Calculations with PET-MAD-S 1.6 in UPET 0.3.1 were carried out for 17 crystals that contain beryllium, and the resulting longitudinal speed of sound, mean nearest-neighbour distance and Poisson's ratio are collected in the table.

```
crystal               longitudinal speed of sound (km/s)  mean nearest-neighbour distance (Å)  Poisson's ratio
CaBe2N2 (P-3m1)                                   10.555                               1.8698           0.1517
MgBe7C4 (P-43m)                                   11.891                               1.9172           0.1821
BeGeTeC (I2_12_12_1)                               5.519                               2.0839           0.2590
Be4CdSe2S3 (R3m)                                   5.909                               2.1639           0.2632
BeHgS2 (P3m1)                                      4.303                               2.2044           0.3117
Be3CdSeS3 (Amm2)                                   5.824                               2.2108           0.2992
CaBeS4 (P2_1/c)                                    6.155                               2.2591           0.3273
HfBeAg2S4 (I-42m)                                  4.019                               2.2722           0.4035
ZnBeGe2As2P2 (C2)                                  5.580                               2.2780           0.2250
Be6Te5S (Cm)                                       4.985                               2.3081           0.2146
BaBeS4 (P2_1/c)                                    4.729                               2.3117           0.3051
Be2SiSnSbAs3 (P1)                                  5.087                               2.3436           0.2234
BeAuSb (P6_3mc)                                    3.197                               2.4752           0.3990
BeInAs (P6_3/mmc)                                  3.394                               2.5798           0.3134
Be2Cd4Te5Se (Pmm2)                                 3.591                               2.6225           0.3129
MgBeCd2Te4 (P3m1)                                  3.442                               2.6778           0.3361
BeCd4Te5 (R3m)                                     3.242                               2.7154           0.3463
```

Where a crystal has a higher longitudinal speed of sound than another, its mean nearest-neighbour distance is in most cases smaller. A counterexample is given by CaBeS4 and BeGeTeC. Although CaBeS4 has the higher longitudinal speed of sound (6.155 km/s against 5.519 km/s), a larger mean nearest-neighbour distance is obtained for it (2.2591 Å against 2.0839 Å).

The same is seen when ZnBeGe2As2P2 is compared with BeHgS2. Although the longitudinal speed of sound of ZnBeGe2As2P2 is higher (5.580 km/s vs. 4.303 km/s), the mean nearest-neighbour distance of ZnBeGe2As2P2 is larger, at 2.2780 Å compared with 2.2044 Å for BeHgS2. In terms of longitudinal speed of sound, MgBe7C4 comes out on top with 11.891 km/s, and BeAuSb at the bottom with 3.197 km/s.